## Table of maximum atomic spin moment, band gap on the k-point mesh and formation energy for crystals that contain chromium

We calculated the maximum atomic spin moment, band gap on the k-point mesh and formation energy of 17 crystals that contain chromium with PBE+U, using VASP 6.6.1, and collected the results in this table. Zero stands for any gap under 0.1 eV.

```
crystal      structure  max. spin moment of an atom (μB)  gap on the k-point mesh (eV)  formation energy (eV/atom)
Gd2Cr15Fe2        R-3m                              6.93                          0.00                       0.285
CrCo5O8           R-3m                              2.90                          1.93                      −1.568
Zn3CrFe8O16       C222                              4.30                          0.82                      −1.740
MnCr2Ge2O6        Pnnm                              4.61                          1.34                      −1.767
VCrCdO4           Cmcm                              3.72                          0.26                      −1.888
Cr3GaCu2O8        R-3m                              2.93                          0.00                      −1.899
CrAgOF3           P2_1                              2.72                          0.00                      −2.083
CsCrSn3O8           Cm                              2.97                          1.44                      −2.142
Rb2V4CrO13          C2                              2.03                          1.02                      −2.297
Sr3CrCdO6         R-3c                              2.03                          1.21                      −2.574
Sr2Cr2O5          Pbam                              2.90                          1.19                      −2.646
Ca4Cr3MoO12         P1                              2.84                          0.71                      −2.700
BaLuCr2O6           P1                              2.88                          0.64                      −2.822
Cs2Cr3CuF12       R-3m                              3.02                          0.00                      −2.895
K2Ti7Cr2O19       C2/m                              2.21                          0.59                      −2.973
CsRbCrF6          Cmcm                              2.01                          1.94                      −2.978
La3CrReO9          P-1                              2.83                          0.90                      −3.080
```

At 0.285 eV/atom, the formation energy of Gd2Cr15Fe2 is the highest formation energy here. The lowest formation energy is that of La3CrReO9, at −3.080 eV/atom. In most cases, the crystals with a higher formation energy also show a larger maximum atomic spin moment. Compare CrAgOF3 with Cs2Cr3CuF12. Although the formation energy of CrAgOF3 is higher (−2.083 eV/atom against −2.895 eV/atom), its maximum atomic spin moment is smaller, at 2.72 μB against 3.02 μB. These calculations don't settle whether all of the crystals can be made, and some have so far appeared only on paper.